Elastic constant C11, Poisson's ratio and minimum optical phonon frequency computed for crystals of space group F-43m

Calculated elastic constant C11, Poisson's ratio and minimum optical phonon frequency of 18 crystals of space group F-43m (SevenNet-l3i5, SevenNet 0.13.0).

| crystal | C11 (GPa) | Poisson's ratio | min. optical phonon at Γ (cm⁻¹) |
|---|---|---|---|
| Na2AlIn | 34 | 0.367 | 118.8 |
| CaLiAlAu | 65 | 0.381 | 89.5 |
| MoTeBr | 67 | 0.343 | 11.6 |
| Sc4ZnCdO8 | 194 | 0.321 | 116.6 |
| ZnIn4CdO8 | 187 | 0.338 | 76.8 |
| GaW4Se8 | 117 | 0.333 | 59.7 |
| VCr4CuS8 | 133 | 0.329 | 112.2 |
| ZrNi4Pd | 264 | 0.335 | 109.7 |
| SiCO4 | 253 | 0.339 | -195.4 |
| MgZrZnRu | 112 | 0.417 | 89.6 |
| VFeNiGe | 232 | 0.420 | 118.0 |
| Fe2NiSn | 150 | 0.442 | 116.0 |
| CaLiAlCu | 62 | 0.344 | 116.6 |
| TaWMo2 | 354 | 0.421 | 127.5 |
| MgAl4CdO8 | 241 | 0.320 | 156.7 |
| MnCoNiPb | 139 | 0.383 | 120.6 |
| MgZrAlRu | 121 | 0.448 | 80.2 |
| TaMnAlIr | 187 | 0.446 | 68.1 |

Across the table, minimum optical phonon frequency and elastic constant C11 vary without a clear relation.

A negative phonon frequency in the table marks an imaginary mode, which means that the structure is not stable as given.